**Data for crystals of space group R-3: Young's modulus, elastic constant C33 and elastic constant C11**

I used SevenNet with SevenNet-l3i5 to calculate the Young's modulus, elastic constant C33 and elastic constant C11 of 12 crystals of space group R-3. The table collects the results.

<table>
<tr><th>crystal</th><th>Young's modulus (GPa)</th><th>C33 (GPa)</th><th>C11 (GPa)</th></tr>
<tr><td>Lu4Ti3O12</td><td>218</td><td>161</td><td>336.9</td></tr>
<tr><td>Lu6AlGaO12</td><td>188</td><td>221</td><td>282.5</td></tr>
<tr><td>La2LuAlO6</td><td>163</td><td>251</td><td>271.0</td></tr>
<tr><td>GaIn3O6</td><td>149</td><td>154</td><td>254.4</td></tr>
<tr><td>Sc2SnPbO6</td><td>140</td><td>192</td><td>204.6</td></tr>
<tr><td>MgRuO3</td><td>125</td><td>196</td><td>210.7</td></tr>
<tr><td>Ba6Na2BiSbO12</td><td>99</td><td>138</td><td>135.6</td></tr>
<tr><td>La2TiSnO6</td><td>90</td><td>121</td><td>189.1</td></tr>
<tr><td>Al3GaS6</td><td>88</td><td>114</td><td>146.2</td></tr>
<tr><td>Ti2SnPbO6</td><td>82</td><td>121</td><td>157.7</td></tr>
<tr><td>Li2TaNbS6</td><td>78</td><td>106</td><td>87.6</td></tr>
<tr><td>Na2Pb6BiSbO12</td><td>58</td><td>148</td><td>88.1</td></tr>
</table>

I find that a higher Young's modulus usually goes with a higher elastic constant C11 here. One deviation concerns Ba6Na2BiSbO12 and Ti2SnPbO6: with 99 GPa against 82 GPa, Ba6Na2BiSbO12 has the higher Young's modulus, yet its elastic constant C11, 135.6 GPa, is lower than the 157.7 GPa of Ti2SnPbO6.

No crystal here has a Young's modulus above that of Lu4Ti3O12 (218 GPa) or below that of Na2Pb6BiSbO12 (58 GPa). A mean Young's modulus of 190 GPa is found for the 3 crystals that contain lutetium, against 101 GPa for the remaining ones.